Calculated values of electron affinity, mean nearest-neighbour distance and effective hole mass for 8 sheets that contain selenium follow. Method: PBE+D3(BJ). Program: VASP 6.6.1.

```
crystal             form  electron affinity (eV)  mean nearest-neighbour distance (Å)  hole mass (mₑ)
Hf3Se2S4    single layer                     5.1                               2.5612             0.2
Ta2Se5          2 layers                     5.4                               2.3911             0.5
Zr2Se3S     single layer                     5.3                               2.6216             0.2
GaInSeS     single layer                     4.5                               2.5123             0.3
ZrHf2Se2S4  single layer                     5.1                               2.5685             0.2
Al2TeSe         2 layers                     3.9                               2.5495             0.2
Hf4Se5S3    single layer                     5.0                               2.5877             0.2
WSe2        single layer                     3.4                               2.5390             0.4
```

Crystals with a larger mean nearest-neighbour distance mostly have a smaller effective hole mass. WSe2 and GaInSeS run against the tendency. WSe2 has the larger mean nearest-neighbour distance, 2.5390 Å against 2.5123 Å, yet the larger effective hole mass, 0.4 mₑ against 0.3 mₑ. Of these crystals, Zr2Se3S has the largest mean nearest-neighbour distance, at 2.6216 Å, and Ta2Se5 the smallest mean nearest-neighbour distance, at 2.3911 Å.